Here we give calculated minimum optical phonon frequency and effective electron mass for 9 crystals of space group P-43m. All values come from PBEsol runs in Quantum ESPRESSO 7.5.

| crystal | min. optical phonon at Γ (cm⁻¹) | electron mass (mₑ) |
|---|---|---|
| LiPF4 | −229 | 1.968 |
| LiGaF4 | 124 | 0.713 |
| ScAl3N4 | 267 | 0.677 |
| Al3BN4 | 333 | 0.461 |
| SiGe3C4 | 210 | 0.378 |
| Sn3P4 | 72 | 0.282 |
| CaZn3O4 | 131 | 0.249 |
| Ga3AlN4 | 188 | 0.209 |
| Cu4SO | −26 | 0.166 |

In this set, the minimum optical phonon frequency is highest for Al3BN4 (333 cm⁻¹) and lowest for LiPF4 (−229 cm⁻¹). In this table, minimum optical phonon frequency and effective electron mass show no clear relation. The 3 crystals that contain aluminium have a mean minimum optical phonon frequency of 263 cm⁻¹, the others 47 cm⁻¹. Imaginary phonon frequencies appear in the table as negative numbers. Their presence means this form of the structure is not stable.